Elastic constant C44 and minimum optical phonon frequency of crystals of space group P-3m1

I ran PET-OMat-S calculations in UPET 0.3.1 on 13 crystals of space group P-3m1 to get their elastic constant C44 and minimum optical phonon frequency. The table gives the results.

```
crystal   C44 (GPa)  min. optical phonon at Γ (cm⁻¹)
Mg3Sb2           14                            71.43
Zr2InTe3         30                            44.53
Co2NiRu3         40                            92.95
Ba2CaSi6         46                            64.85
VCrBi2           62                            92.56
CoPdSn2          73                           135.30
Co6Ir            85                            32.41
YAlN2           113                            76.92
ZrHf2WN4        124                            73.97
Ta5AlC6         161                            60.04
MoTe2O9         191                          -139.25
HfMoN2          192                           134.94
AlMoN2          199                           225.19
```

As far as I can tell, the minimum optical phonon frequency and the elastic constant C44 vary independently in this table. Averaged over the 4 crystals that contain nitrogen, the minimum optical phonon frequency is 127.75 cm⁻¹. For the rest it is 50.54 cm⁻¹. Of all entries, AlMoN2 comes out with the highest minimum optical phonon frequency (225.19 cm⁻¹), while MoTe2O9 has the lowest (-139.25 cm⁻¹). The minimum optical phonon frequency hardly differs between CoPdSn2 (135.30 cm⁻¹) and HfMoN2 (134.94 cm⁻¹), while the elastic constant C44 does, 73 GPa against 192 GPa.

I list imaginary phonon frequencies as negative numbers in the table. Where one appears, the structure is not stable in the form given here.